Volumes per atom of crystals of space group P6_3/mmc that contain silver

The unnamed code was used to calculate volumes per atom at the r2SCAN level for 10 crystals of space group P6_3/mmc that contain silver, and the table reports the values obtained. The mean atomic mass is not a calculated result. It follows directly from the chemical formula.

| crystal | volume per atom (Å³) | mean atomic mass (u) |
|---|---|---|
| AlAgO2 | 11.01 | 41.7 |
| ScAgO2 | 13.78 | 46.2 |
| CoAgO2 | 10.87 | 49.7 |
| YAgO2 | 16.49 | 57.2 |
| LaAgO2 | 19.44 | 69.7 |
| Zn2Ag | 15.01 | 79.5 |
| MgAg3 | 17.47 | 87.0 |
| Ag3Pd | 16.62 | 107.5 |
| In3Ag | 26.91 | 113.1 |
| HfAg3 | 18.44 | 125.5 |

In general, where the mean atomic mass is higher, the volume per atom is larger too. Compare Ag3Pd (mean atomic mass 107.5 u, volume per atom 16.62 Å³) with LaAgO2 (mean atomic mass 69.7 u, volume per atom 19.44 Å³). Here the crystal with the higher mean atomic mass has the smaller volume per atom.